This section collects the elastic constant C44 and elastic constant C11 of 10 crystals that contain tin. Every value was obtained from rVV10 calculations carried out in VASP 6.6.1.

| crystal | structure | C44 (GPa) | C11 (GPa) |
|---|---|---|---|
| SnSe2 | CdI2 type | 9.0 | 91 |
| GeSnTe2 | P4/mmm | 19.2 | 82 |
| GeSnSe2 | P4/mmm | 21.5 | 93 |
| CdSnS2 | P4/mmm | 21.9 | 98 |
| GeSnO2 | P4/nmm | 22.1 | 97 |
| GeSnS2 | P4/mmm | 22.1 | 100 |
| BaSnO2 | P4mm | 28.5 | 89 |
| SnO2 | I4_1/amd | 32.6 | 272 |
| TiSnPb2O6 | P4mm | 40.6 | 194 |
| SnPbO3 | cubic perovskite | 76.5 | 271 |

The elastic constant C11 and the elastic constant C44 broadly rise together. Where the elastic constant C11 is higher, the elastic constant C44 is usually higher too. The trend does not hold for every pair. For CdSnS2 the elastic constant C11 is 98 GPa, higher than the 89 GPa of BaSnO2, but the elastic constant C44 of CdSnS2 is 21.9 GPa, which is lower than the 28.5 GPa found for BaSnO2. Although the elastic constant C11 of SnO2 (272 GPa) is close to that of SnPbO3 (271 GPa), the elastic constant C44 is 32.6 GPa for the one and 76.5 GPa for the other.